## Electron affinity and band gap of films with (100) faces: calculated values

For 7 films with (100) faces, the electron affinity and band gap were calculated with VASP at the PBEsol+D3(BJ) level. The results are given in the table. The geometries used were obtained from a preceding relaxation with PBE.

| crystal | crystal structure | film | electron affinity (eV) | band gap (eV) |
|---|---|---|---|---|
| Na6PbO5(100) | I4mm | 11.7 Å | 3.485 | 0.182 |
| AlGa2As2N(100) | I-4m2 | 3.8 Å | 4.531 | 0.383 |
| MgHg2Te2Se(100) | I-4m2 | 6.9 Å | 4.432 | 0.810 |
| Al2Ga3As5(100) | Imm2 | 8.1 Å | 4.073 | 1.081 |
| Ga2SeS2(100) | Imm2 | 7.5 Å | 3.982 | 2.180 |
| AlInO3(100) | C2/m | 12.8 Å | 4.408 | 2.296 |
| SiO2(100) | – | 13 Å, O at the surface | 4.038 | 4.518 |

The electron affinity and the band gap appear to be unrelated within this set. A pair with closely matching electron affinities is formed by Al2Ga3As5(100) (4.073 eV) and SiO2(100) (4.038 eV). Their band gaps are nevertheless clearly apart, at 1.081 eV and 4.518 eV. The mean electron affinity is 4.337 eV for the 3 crystals that contain aluminium and 3.984 eV for those that do not. Of all entries, AlGa2As2N(100) has the largest electron affinity and Na6PbO5(100) the smallest, with 4.531 eV and 3.485 eV respectively.